Here we have 20 point defects in crystals that contain germanium, and for each of them the defect formation energy and outward shift of the neighbours as calculated with PBEsol. The calculations were run in VASP.

```
crystal     crystal structure                                                                                       defect  defect formation energy (eV)  mean outward shift of neighbours (Å)
Si6GeC5                    Cm                                             Si-on-C antisite (site 4 of 5), cell of 24 atoms                         3.529                                 0.240
Ca6GeSnO2               Fm-3m                                                                 Ca vacancy, cell of 29 atoms                         2.316                                 0.131
Ge3Sn3N8                 R-3m                                                          Sn-on-Ge antisite, cell of 28 atoms                         0.641                                 0.099
Si4GeSnN8                  Pm                                            Ge-on-Si antisite (site 1 of 4), cell of 28 atoms                         2.188                                 0.079
Mg2GeSnO6                  R3                                            Sn-on-Mg antisite (site 2 of 2), cell of 40 atoms                         5.591                                 0.162
MgGeN2                   P3m1  N vacancy (next to 3 Ge and 1 Mg), +2% biaxial strain in the (0001) plane, cell of 35 atoms                         2.324                                 0.013
GeFe2O4                spinel                                                                  O vacancy, cell of 27 atoms                         2.876                                −0.263
Si4GeSnC4                 R3m                                             Ge-on-C antisite (site 3 of 4), cell of 30 atoms                         3.518                                 0.428
Si5GeN8                    Pm                                                   Si vacancy (site 1 of 5), cell of 27 atoms                        11.860                                 0.103
W2Si3Ge                  P2/m                             Ge-on-Si antisite (next to 1 Ge, 4 Si and 5 W), cell of 24 atoms                         0.744                                 0.022
Si7GeSn2                 Imm2                                            Ge-on-Si antisite (site 4 of 7), cell of 30 atoms                        −0.009                                 0.040
GeSn                     P3m1                                                   Sn vacancy (site 1 of 3), cell of 23 atoms                         2.460                                −0.260
Li2CdGe2Sn                R3m                                                  Li vacancy (10-fold site), cell of 23 atoms                         1.148                                −0.025
GeO2                   P3_121                                                                 Ge vacancy, cell of 26 atoms                        12.020                                −0.210
NiPdGe                 P4/nmm                                                          Ni-on-Ge antisite, cell of 24 atoms                         2.303                                 0.007
Si5Ge2                   Imm2                                            Si-on-Ge antisite (site 3 of 4), cell of 28 atoms                         0.007                                −0.033
SiGe3                    R-3m                                                          Ge-on-Si antisite, cell of 32 atoms                        −0.053                                 0.037
Si2GeSn3N8                 Pm                                                   Sn vacancy (site 2 of 3), cell of 27 atoms                         8.098                                 0.077
ZnGeP2                  I-42d                                                           P-on-Ge antisite, cell of 32 atoms                         1.264                                −0.059
Si4Ge3C                   R3m                                                   Si vacancy (site 1 of 4), cell of 31 atoms                         1.755                                −0.323
```

The largest outward shift of the neighbours in the table belongs to the Ge-on-C antisite in Si4GeSnC4, at 0.428 Å, and the smallest to the Si vacancy in Si4Ge3C, at −0.323 Å. We see no systematic link between the defect formation energy and the outward shift of the neighbours among these crystals. By defect formation energy alone, the Si vacancy in Si5GeN8 (11.860 eV) and the Ge vacancy in GeO2 (12.020 eV) are hard to tell apart. Their outward shifts of the neighbours, 0.103 Å and −0.210 Å, are clearly different.

The defects carry no charge, and the energies assume that atoms are exchanged with the pure elements.